The densities of states near the Fermi level of 11 crystals of space group Immm, calculated at the optB86b-vdW level with VASP, are listed in the table. The geometries used here were obtained from an earlier relaxation with PBEsol. The mean atomic mass column is determined by the formula of each crystal, not by the calculations.

```
crystal   DOS within 0.2 eV of the Fermi level (states/eV per atom)  mean atomic mass (u)
Ni2Pt                                                           1.5                104.16
VNi2                                                            0.9                 56.11
TiGe2                                                           0.6                 64.38
Sr3Fe2O5                                                        0.5                 45.45
TiNbSi2                                                         0.5                 49.24
Ti2CrN3                                                         0.4                 31.63
Sc3RuC4                                                         0.4                 35.50
Sc3IrC4                                                         0.3                 46.89
Sc3NiC4                                                         0.3                 30.20
Sr2CuO3                                                         0.1                 47.80
CrB4                                                            0.1                 19.05
```

The 3 crystals that contain nickel show a mean density of states near the Fermi level of 0.9 states/eV per atom, compared with 0.4 states/eV per atom for the remaining ones. As a general tendency, crystals whose density of states near the Fermi level is higher also have a higher mean atomic mass. An exception is provided by Ti2CrN3 and Sr2CuO3: Ti2CrN3 has the higher density of states near the Fermi level (0.4 states/eV per atom against 0.1 states/eV per atom), yet its mean atomic mass is lower (31.63 u against 47.80 u). A similar exception is presented by Sc3RuC4 and Sc3IrC4. For Sc3RuC4, a higher density of states near the Fermi level was calculated (0.4 states/eV per atom, compared with 0.3 states/eV per atom for Sc3IrC4), but the mean atomic mass obtained for Sc3RuC4 (35.50 u) is lower than that of Sc3IrC4, which amounts to 46.89 u.